### Crystals that contain antimony: density, transverse speed of sound and Poisson's ratio

Using the unnamed code at the PBEsol level, we have calculated the density, transverse speed of sound and Poisson's ratio of 11 crystals that contain antimony, and the table below sets them side by side.

| crystal | density (g/cm³) | transverse speed of sound (km/s) | Poisson's ratio |
|---|---|---|---|
| Ca6BiSbN2 (Fm-3m) | 4.4 | 3.43 | 0.17 |
| B5SbAsP3 (R3m) | 4.3 | 5.27 | 0.17 |
| AlB2SbAs2 (P3m1) | 4.9 | 3.69 | 0.22 |
| Li2YSbSe4 (P2/m) | 5.0 | 2.31 | 0.25 |
| Ga3InSb2P2 (Cm) | 5.1 | 2.61 | 0.26 |
| SbP3 (Pm) | 4.4 | 2.47 | 0.28 |
| LaAgSb2 (P4/nmm) | 8.0 | 2.11 | 0.28 |
| AlIn4Sb5 (Cm) | 5.4 | 2.01 | 0.29 |
| BaCd2Sb2 (P-3m1) | 6.4 | 1.59 | 0.33 |
| PtSnSb (Pmn2_1) | 10.4 | 1.82 | 0.35 |
| Pt7Sb (Fm-3m) | 19.7 | 1.47 | 0.42 |

Of the crystals in the table, Pt7Sb has the highest density, 19.7 g/cm³, and B5SbAsP3 the lowest, 4.3 g/cm³. The table suggests that the density generally runs against the transverse speed of sound: crystals whose transverse speed of sound is higher mostly have a density that is lower. AlB2SbAs2 is one case that doesn't fit. Its transverse speed of sound of 3.69 km/s is higher than the 2.47 km/s of SbP3. Its density of 4.9 g/cm³ is higher than the 4.4 g/cm³ of SbP3.